Calculations with B3LYP in VASP gave the minimum direct gaps for 12 crystals of four elements, which are tabulated below. The calculations were carried out on structures relaxed with PBE. Unlike the other columns, the mean atomic mass was derived from the formula rather than calculated. Whether every crystal considered here can be synthesised was not addressed by these calculations, and some of them are known only in theory.

| crystal | structure | mean atomic mass (u) | minimum direct gap (eV) |
|---|---|---|---|
| CuBiSeO | P4/nmm | 92 | 1.616 |
| La4Se3S2O2 | Amm2 | 81 | 2.285 |
| GaCuSeS | Cc | 61 | 1.762 |
| Zn2GeSnO6 | R3 | 42 | 3.248 |
| HfTiGe2O8 | Immm | 42 | 3.341 |
| AlInCu2O4 | P-3m1 | 42 | 3.527 |
| HfTiSi2C4 | P3m1 | 41 | 2.363 |
| ScAl2BiO6 | R3 | 40 | 4.719 |
| Sc2InBN4 | P3m1 | 34 | 2.337 |
| Si2GeSnO8 | Pm | 31 | 4.129 |
| CaLiAlF6 | P-31c | 21 | 10.157 |
| LiMgAlF6 | P-31c | 19 | 10.163 |

The largest minimum direct gap in the table was found for LiMgAlF6, at 10.163 eV, and the smallest for CuBiSeO, at 1.616 eV. In general, a higher mean atomic mass went together with a smaller minimum direct gap, although not in every case. The tendency did not hold for AlInCu2O4 compared with Sc2InBN4: with a higher mean atomic mass (42 u against 34 u), AlInCu2O4 had a larger minimum direct gap, 3.527 eV against 2.337 eV.